### Calculated maximum atomic spin moment and density of states near the Fermi level for crystals that contain chromium

The workflow computed maximum atomic spin moment and density of states near the Fermi level for 9 crystals that contain chromium. It used r2SCAN as the method and the unnamed code as the program. The results are collected in the following table. Unlike the other values, the mean atomic mass requires no calculation. The formula determines it.

| crystal | structure | mean atomic mass (u) | max. spin moment of an atom (μB) | DOS within 0.2 eV of the Fermi level (states/eV per atom) |
|---|---|---|---|---|
| TiCrSiC3 | P3m1 | 27.3 | 1.86 | 0.20 |
| ZrCrN2 | P4/mmm | 42.8 | 2.75 | 0.32 |
| Cr4C3N | Pm-3m | 32.3 | 2.12 | 0.35 |
| CrS | NiAs type | 42.0 | 3.73 | 0.42 |
| Cr2AlN | P6_3/mmc | 36.2 | 2.12 | 0.43 |
| NaCr2S4 | P2/m | 36.5 | 2.65 | 0.45 |
| TiCr3S6 | R3 | 39.6 | 2.87 | 0.48 |
| CrGaCo2 | Heusler | 59.9 | 1.65 | 0.61 |
| Ta2MnCrW2 | C2/m | 139.4 | 2.55 | 0.71 |

As a rule, the mean atomic mass is higher in crystals whose density of states near the Fermi level is higher. The tendency does not hold for every pair. For Cr2AlN, the density of states near the Fermi level is higher than for ZrCrN2 (0.43 states/eV per atom and 0.32 states/eV per atom), but the mean atomic mass is lower (36.2 u and 42.8 u).